Computed elastic constant C13, elastic constant C12, elastic constant C33 and density for crystals of space group P-4m2 that contain selenium

Using MACE-MPA-0 in MACE, we calculated the elastic constant C13, elastic constant C12, elastic constant C33 and density of 11 crystals of space group P-4m2 that contain selenium, and the results are listed below.

| crystal | C13 (GPa) | C12 (GPa) | C33 (GPa) | density (g/cm³) |
|---|---|---|---|---|
| Li2VSe2 | 19.0 | 17.3 | 45.0 | 3.5 |
| In3AgP2Se2 | 42.6 | 27.3 | 66.9 | 5.0 |
| TiNbSe4 | 49.2 | 76.5 | 74.9 | 5.9 |
| La2MoSbSe2 | 43.9 | 66.5 | 99.8 | 6.8 |
| Mg2SeS | 45.4 | 28.4 | 68.2 | 2.6 |
| Mg4Te3Se | 33.3 | 22.4 | 52.0 | 3.6 |
| Ca4Te3Se | 16.8 | 62.2 | 8.4 | 3.4 |
| LiGa3As2Se2 | 33.1 | 15.3 | 53.8 | 4.6 |
| HfNbSe4 | 50.3 | 88.4 | 97.5 | 7.1 |
| Cu2SeO | 64.5 | 49.9 | 147.8 | 6.0 |
| Zn3CdTe2Se2 | 39.5 | 22.3 | 62.0 | 5.3 |

At the top end of the density range sits HfNbSe4 with 7.1 g/cm³, and at the bottom end sits Mg2SeS with 2.6 g/cm³. On the whole, density and elastic constant C33 go together here: where the density is higher, the elastic constant C33 is usually higher too. Counterexample: Mg4Te3Se, density 3.6 g/cm³, elastic constant C33 52.0 GPa, against Mg2SeS, density 2.6 g/cm³, elastic constant C33 68.2 GPa. The density is higher for Mg4Te3Se, the elastic constant C33 lower. A further exception is HfNbSe4 compared with Cu2SeO. Its density is higher, 7.1 g/cm³ against 6.0 g/cm³, but its elastic constant C33 of 97.5 GPa is lower than the 147.8 GPa of Cu2SeO. A similar density does not guarantee a similar elastic constant C33. For TiNbSe4 the values are 5.9 g/cm³ and 74.9 GPa, for Cu2SeO they are 6.0 g/cm³ and 147.8 GPa.